Data on maximum zone-centre phonon frequency without LO shift, elastic constant C11, Young's modulus and longitudinal speed of sound for crystals that contain magnesium

Using MACE 0.3.16 at the MACE-MPA-0 level, we calculated the maximum zone-centre phonon frequency without LO shift, elastic constant C11, Young's modulus and longitudinal speed of sound of 15 crystals that contain magnesium. The table summarizes the results.

\begin{tabular}{lrrrr}
\hline
crystal & max. phonon at Γ, no LO shift (cm⁻¹) & C11 (GPa) & Young's modulus (GPa) & longitudinal speed of sound (km/s) \\
\hline
Mg7Mn (Fm-3m) & 252.65 & 54.96 & 51.20 & 5.653 \\
MgCdHg8Se10 (P3m1) & 257.13 & 57.91 & 34.87 & 2.878 \\
Mg3Te2Se (I-4m2) & 273.30 & 63.75 & 37.46 & 4.060 \\
MgAg6P4 (P-6m2) & 227.03 & 86.85 & 16.84 & 3.566 \\
MgTiPd2 (P4/mmm) & 249.21 & 94.61 & 73.12 & 4.071 \\
Mg2Ge (antifluorite) & 230.93 & 99.36 & 82.53 & 5.573 \\
MgAlGa3CdSe8 (R3m) & 292.83 & 99.77 & 53.63 & 4.138 \\
Mg2Hf (cubic Laves) & 383.00 & 124.51 & 97.05 & 4.612 \\
MgZn2Cd3O6 (P31m) & 523.10 & 135.44 & 76.18 & 4.974 \\
Mg2GeO4 (P-3m1) & 735.02 & 159.91 & 145.65 & 6.908 \\
Mg2ZnGeO4 (P4/mmm) & 366.84 & 190.37 & 133.61 & 6.529 \\
MgGeSn2O6 (R3) & 598.18 & 209.21 & 112.97 & 5.675 \\
Mg2TaPt3 (P4/mmm) & 277.89 & 247.56 & 185.15 & 4.181 \\
Mg4SnO5 (R-3m) & 577.77 & 248.98 & 146.63 & 6.845 \\
MgSiN2 (R3m) & 1025.64 & 251.04 & 161.57 & 8.612 \\
\hline
\end{tabular}

At the extremes of maximum zone-centre phonon frequency without LO shift lie MgSiN2, with 1025.64 cm⁻¹, and MgAg6P4, with 227.03 cm⁻¹. A higher maximum zone-centre phonon frequency without LO shift mostly goes with a higher elastic constant C11. The trend does not hold for MgZn2Cd3O6 and Mg2TaPt3. Although the maximum zone-centre phonon frequency without LO shift of MgZn2Cd3O6 is higher (523.10 cm⁻¹ versus 277.89 cm⁻¹), its elastic constant C11, 135.44 GPa, is lower than that of Mg2TaPt3, 247.56 GPa. Mg7Mn and MgAg6P4 break the trend as well: the maximum zone-centre phonon frequency without LO shift of Mg7Mn is higher (252.65 cm⁻¹ against 227.03 cm⁻¹), while its elastic constant C11 is lower (54.96 GPa against 86.85 GPa). For the 5 crystals that contain oxygen, the maximum zone-centre phonon frequency without LO shift averages 560.18 cm⁻¹, compared with 346.96 cm⁻¹ for the rest.